Below are 9 crystals of three elements. Their formation energy, volume per atom and minimum optical phonon frequency come from SevenNet-l3i5+D3(BJ) calculations carried out in SevenNet. The mean atomic mass is not a result of the calculations. It follows from the formula.

```
crystal          formation energy (eV/atom)  mean atomic mass (u)  volume per atom (Å³)  min. optical phonon at Γ (cm⁻¹)
YSc4N5 (C2/m)                        -2.035                    34                11.890                            175.6
GaInO3 (R-3)                         -1.757                    47                11.410                            130.7
Mg4ZnO5 (R-3m)                       -2.543                    24                 9.437                            108.2
Ge5SnN8 (I-4)                        -0.077                    42                12.020                            101.8
Na3LiS4 (P-3m1)                      -0.963                    26                19.401                             57.4
ZnSn2O3 (Cmm2)                       -1.233                    58                17.214                             48.9
MoTeSe (P-6m2)                       -0.475                   101                22.036                             15.0
Sn2I3Br (P3m1)                       -0.856                   116                38.641                             13.6
YNbO4 (P-4m2)                        -2.915                    41                11.492                           -193.4
```

The volume per atom and the formation energy tend to rise together: a larger volume per atom usually means a higher formation energy. For Na3LiS4 and Ge5SnN8, the volume per atom is 19.401 Å³ and 12.020 Å³, and the formation energy is -0.963 eV/atom and -0.077 eV/atom. Here the crystal with the larger volume per atom has the lower formation energy, against the tendency. Averaged over the 4 crystals that contain oxygen, the volume per atom is 12.388 Å³. For the remaining crystals the mean is 20.798 Å³.

The phonon table lists imaginary frequencies as negative values. Where such values appear, the structure cannot be stable in the form used for the calculation.